# Calculated values of maximum zone-centre phonon frequency without LO shift and minimum optical phonon frequency for crystals of space group R3m that contain sulfur

For 10 crystals of space group R3m that contain sulfur, the table gives the maximum zone-centre phonon frequency without LO shift and minimum optical phonon frequency as we calculate them with PBE, using VASP. The formula alone gives the mean atomic mass, so this column is not a calculated result.

| crystal | max. phonon at Γ, no LO shift (cm⁻¹) | min. optical phonon at Γ (cm⁻¹) | mean atomic mass (u) |
|---|---|---|---|
| NaPSeS | 335.40 | -102 | 41.25 |
| Tl3SbS3 | 308.64 | 28 | 118.73 |
| CdPbSeS | 278.23 | 29 | 107.66 |
| CrAgS2 | 362.27 | 31 | 56.00 |
| ZnPbSeS | 298.25 | 39 | 95.90 |
| BaPbSeS | 188.61 | 40 | 113.89 |
| NaAsSeS | 255.28 | 47 | 52.24 |
| NaSbSeS | 225.11 | 62 | 63.95 |
| NaBiSeS | 215.76 | 73 | 85.75 |
| KYTeS | 229.76 | 91 | 71.92 |

Crystals with a higher maximum zone-centre phonon frequency without LO shift mostly have a lower minimum optical phonon frequency. KYTeS and BaPbSeS go against this tendency: KYTeS has the higher maximum zone-centre phonon frequency without LO shift (229.76 cm⁻¹ against 188.61 cm⁻¹), yet its minimum optical phonon frequency is higher, 91 cm⁻¹ against 40 cm⁻¹. Going down the group in the series NaPSeS 335.40 cm⁻¹, NaAsSeS 255.28 cm⁻¹, NaSbSeS 225.11 cm⁻¹, NaBiSeS 215.76 cm⁻¹, the maximum zone-centre phonon frequency without LO shift decreases at every step. Of all entries, CrAgS2 shows the highest maximum zone-centre phonon frequency without LO shift (362.27 cm⁻¹) and BaPbSeS the lowest maximum zone-centre phonon frequency without LO shift (188.61 cm⁻¹). We list imaginary phonon frequencies as negative numbers in the table. Where one appears, the structure is not stable in this form.